Calculated values of change in volume per atom and distance to the site's neighbours across point defects in crystals that contain iodine

The table below lists the calculated change in volume per atom and distance to the site's neighbours of 13 point defects in crystals that contain iodine. All values were obtained with PBE+D3(BJ) in GPAW.

<table>
<tr><th>crystal</th><th>crystal structure</th><th>defect</th><th>change in volume (%)</th><th>mean distance to neighbours (Å)</th></tr>
<tr><td>RhAsI</td><td>P3m1</td><td>Sn-doped, cell of 27 atoms</td><td>1.6</td><td>2.6098</td></tr>
<tr><td>TiPI</td><td>P3m1</td><td>S-doped, cell of 27 atoms</td><td>0.4</td><td>2.4235</td></tr>
<tr><td>KYI2F2</td><td>R3m</td><td>Te-doped, cell of 24 atoms</td><td>-0.1</td><td>3.2036</td></tr>
<tr><td>SbSeI</td><td>Pnma</td><td>25% Mg</td><td>-0.1</td><td>2.7614</td></tr>
<tr><td>BeI2</td><td>Ibam</td><td>10% B</td><td>-0.2</td><td>2.4024</td></tr>
<tr><td>BiSeI</td><td>Pnma</td><td>12.5% As</td><td>-0.5</td><td>2.8144</td></tr>
<tr><td>Ru2I3Br3</td><td>Amm2</td><td>Se-doped, cell of 32 atoms</td><td>-0.8</td><td>2.3457</td></tr>
<tr><td>NiIBr</td><td>R3m</td><td>Cl-doped, cell of 24 atoms</td><td>-0.8</td><td>2.4830</td></tr>
<tr><td>CuIBr</td><td>P-4m2</td><td>Te-doped, cell of 24 atoms</td><td>-0.9</td><td>2.5195</td></tr>
<tr><td>TiIN</td><td>Pmmn</td><td>Br-doped, cell of 24 atoms</td><td>-1.0</td><td>2.6262</td></tr>
<tr><td>MoPI</td><td>P6_3mc</td><td>12.5% Se</td><td>-1.2</td><td>2.5452</td></tr>
<tr><td>AuI</td><td>P4_2/ncm</td><td>25% Te, +3% biaxial strain in the (001) plane</td><td>-2.4</td><td>2.5667</td></tr>
<tr><td>Mg2IBr3</td><td>P3m1</td><td>25% S</td><td>-2.8</td><td>2.4893</td></tr>
</table>

The largest distance to the site's neighbours in the table belongs to Te-doped KYI2F2 (3.2036 Å), and the smallest belongs to Se-doped Ru2I3Br3 (2.3457 Å). No clear connection between the distance to the site's neighbours and the change in volume per atom emerges from these values. The distance to the site's neighbours of Cl-doped NiIBr (2.4830 Å) is close to that of Mg2IBr3 with 25% S (2.4893 Å), whereas their change in volume per atom is clearly different (-0.8 % and -2.8 %). The 4 crystals that contain bromine have a mean distance to the site's neighbours of 2.4594 Å, while the others average 2.6615 Å.